Longitudinal speed of sound, Poisson's ratio, mean nearest-neighbour distance and bulk modulus of crystals that contain cobalt

Using UPET with PET-OMat-S, we calculated the longitudinal speed of sound, Poisson's ratio, mean nearest-neighbour distance and bulk modulus of 10 crystals that contain cobalt. The table summarises these values.

| crystal | longitudinal speed of sound (km/s) | Poisson's ratio | mean nearest-neighbour distance (Å) | bulk modulus (GPa) |
|---|---|---|---|---|
| TaMnAlCo (F-43m) | 6.052 | 0.247 | 2.571 | 206.8 |
| TiMn2Co4Sb (P4/mmm) | 5.660 | 0.269 | 2.550 | 152.3 |
| Co2NiRh (Pmm2) | 5.351 | 0.243 | 2.517 | 154.2 |
| Co6NiPd (Pm) | 5.534 | 0.268 | 2.478 | 165.5 |
| Al3GaCo4 (Im-3m) | 6.559 | 0.279 | 2.475 | 174.8 |
| Co3Ir2 (Immm) | 4.922 | 0.248 | 2.470 | 199.9 |
| CoNiIrSi6 (Imm2) | 5.973 | 0.383 | 2.344 | 169.4 |
| FeCo8Se8 (Fm-3m) | 4.617 | 0.314 | 2.289 | 95.2 |
| Fe2CoNiB2 (Fmm2) | 6.963 | 0.285 | 2.130 | 228.4 |
| MnFe3Co4B4 (Amm2) | 6.911 | 0.247 | 2.127 | 207.6 |

- The bulk modulus ranges from 95.2 GPa for FeCo8Se8 up to 228.4 GPa for Fe2CoNiB2.
- Crystals with a higher longitudinal speed of sound mostly have a higher bulk modulus as well, although this is a tendency rather than a strict rule.
- Compare TiMn2Co4Sb with Co3Ir2. Although the longitudinal speed of sound of TiMn2Co4Sb (5.660 km/s) is higher than that of Co3Ir2 (4.922 km/s), the bulk modulus of TiMn2Co4Sb (152.3 GPa) is lower than that of Co3Ir2 (199.9 GPa).

These calculations are silent on whether the crystals can be made in practice. Several of them may exist only on paper.